# Fermi velocities of crystals of three elements, calculated values

Calculations with r2SCAN+rVV10 in VASP 6.6.1 supply the Fermi velocities of the 13 crystals of three elements shown below. Structural relaxation preceded these calculations and was carried out with r2SCAN. Unlike the other columns, the mean atomic mass requires no calculation, being fixed by the formula.

```
crystal                mean atomic mass (u)  mean Fermi velocity (×10⁵ m/s)
TiAlRu2 (P4/mmm)                       69.2                           3.959
AlCu2Pt (Heusler)                      87.3                          10.808
Sc2ZnGa (P4/mmm)                       56.3                           3.881
VWN2 (Imm2)                            65.7                           3.975
Al2PtRh (P4/mmm)                       88.0                           6.095
FeNi2Pd (R3m)                          69.9                           3.323
LiPd2Ge (Heusler)                      73.1                           7.609
InAg2Sn (Cmmm)                        112.3                          11.958
RuMoSi (half-Heusler)                  75.0                           3.387
AgAu2Sn (P-6m2)                       155.1                           7.994
NiCu2Ag (I-4m2)                        73.4                           6.006
Ti2SiGe (Immm)                         49.1                           3.675
FePdTe2 (P-3m1)                       104.4                           5.248
```

As a rule, the mean atomic mass and the Fermi velocity rise together in this table, although individual crystals may depart from this. An exception is found in RuMoSi and VWN2. The mean atomic mass of RuMoSi is higher (75.0 u against 65.7 u), but its Fermi velocity, at 3.387 ×10⁵ m/s, is lower than that of VWN2, at 3.975 ×10⁵ m/s. The same irregularity appears in the comparison of FeNi2Pd with Sc2ZnGa. Here the mean atomic mass of FeNi2Pd (69.9 u) is higher than that of Sc2ZnGa (56.3 u), and yet the Fermi velocity of FeNi2Pd is lower, 3.323 ×10⁵ m/s against 3.881 ×10⁵ m/s.